**Substitution energy and distance to the site's neighbours for a set of bismuth-doped crystals**

Listed below are the substitution energy and distance to the site's neighbours of 10 bismuth-doped crystals, as calculated with PET-OMat-S in UPET.

| crystal | crystal structure | defect | substitution energy (eV) | mean distance to neighbours (Å) |
|---|---|---|---|---|
| TiSnS4 | Imma | Bi-doped, cell of 36 atoms | 0.68 | 2.7612 |
| BeCd3S4 | P-43m | Bi-doped, cell of 32 atoms | 3.17 | 2.5016 |
| ZrWN2 | P-6m2 | Bi-doped, cell of 32 atoms | 7.79 | 2.3121 |
| LuSc2F9 | Cmmm | Bi-doped, cell of 24 atoms | 6.49 | 2.2459 |
| Si2GeC | P-4m2 | Bi-doped, cell of 32 atoms | 2.02 | 2.7421 |
| ZrSi2Ge3N8 | Imm2 | Bi-doped, cell of 28 atoms | 3.87 | 2.2238 |
| MgZn4Se4S | R3m | Bi-doped, cell of 30 atoms | 2.10 | 2.8014 |
| SiGeS4 | I-4 | Bi-doped, cell of 30 atoms | 2.64 | 2.6359 |
| Si3Ge4Sn | P3m1 | Bi-doped, cell of 32 atoms | 0.80 | 2.7086 |
| Zr3Ti3SiGe2 | P-62m | Bi-doped, cell of 54 atoms | 1.43 | 2.9213 |

Across the table, a lower substitution energy is mostly found in crystals whose distance to the site's neighbours is larger. For Bi-doped MgZn4Se4S and Bi-doped Si3Ge4Sn the tendency is reversed: distance to the site's neighbours 2.8014 Å against 2.7086 Å, substitution energy 2.10 eV against 0.80 eV, so Bi-doped MgZn4Se4S has the larger distance to the site's neighbours but the higher substitution energy. Neutral defects only are considered here. Their energies count atoms as exchanged with the pure elements.